This table holds the formation energy and mean nearest-neighbour distance of 9 crystals that contain thallium. All values were computed in UPET 0.3.1 at the PET-MAD-S 1.6 level.

| crystal | formation energy (eV/atom) | mean nearest-neighbour distance (Å) |
|---|---|---|
| Zn3Tl (Immm) | 0.2264 | 2.6843 |
| Mg2GaTl (F-43m) | 0.0915 | 3.0951 |
| In5TlBi6 (P-4m2) | 0.0007 | 3.1155 |
| Sc2Tl (P6_3/mmc) | -0.3496 | 2.9932 |
| Na2Tl2PBr (P4mm) | -0.5844 | 2.8875 |
| K2Li3TlI3Br3 (Cm) | -1.6115 | 2.9830 |
| CsTlBrF2 (Imm2) | -2.0906 | 2.5190 |
| ZnTlF3 (cubic perovskite) | -2.3756 | 2.2290 |
| NaTlF4 (R-3m) | -2.4038 | 2.2261 |

The largest mean nearest-neighbour distance in the set belongs to In5TlBi6 at 3.1155 Å, the smallest to NaTlF4 at 2.2261 Å. On the whole, the mean nearest-neighbour distance rises with the formation energy: where the formation energy is higher, the mean nearest-neighbour distance tends to be larger too. Zn3Tl and Sc2Tl go the other way. Although the formation energy of Zn3Tl is higher (0.2264 eV/atom versus -0.3496 eV/atom), its mean nearest-neighbour distance of 2.6843 Å is smaller than the 2.9932 Å found for Sc2Tl.